## Bismuth interstitials, gap between filled and empty levels and maximum shift of a host atom from calculation

Table contents: gap between filled and empty levels and maximum shift of a host atom of 7 bismuth interstitials, from PBE calculations performed with VASP.

| crystal | crystal structure | defect | gap between filled and empty levels (eV) | max. shift of a host atom (Å) |
|---|---|---|---|---|
| Sc2FeBiO6 | R3 | Bi interstitial, cell of 41 atoms | 0.063 | 3.81 |
| Li2NbBiO6 | R3 | Bi interstitial, cell of 41 atoms | 0.137 | 3.32 |
| Li2BiAsO6 | R3 | Bi interstitial, cell of 41 atoms | 0.233 | 3.18 |
| LuBi2ClO4 | P4/mmm | Bi interstitial, cell of 33 atoms | 0.000 | 2.47 |
| TlBiSe2 | R-3m | Bi interstitial, cell of 29 atoms | 0.000 | 1.51 |
| YPtBi | half-Heusler | Bi interstitial, cell of 25 atoms | 0.000 | 0.18 |
| LaPtBi | half-Heusler | Bi interstitial, cell of 25 atoms | 0.000 | 0.13 |

In most cases the gap between filled and empty levels is larger where the maximum shift of a host atom is larger. Compared with the Bi interstitial in Li2BiAsO6, the Bi interstitial in Sc2FeBiO6 has a larger maximum shift of a host atom (3.81 Å against 3.18 Å), while its gap between filled and empty levels is smaller (0.063 eV against 0.233 eV). The 4 crystals that contain oxygen have a mean maximum shift of a host atom of 3.20 Å, against 0.61 Å for the remainder. The maximum shift of a host atom ranges from 0.13 Å for the Bi interstitial in LaPtBi to 3.81 Å for the Bi interstitial in Sc2FeBiO6.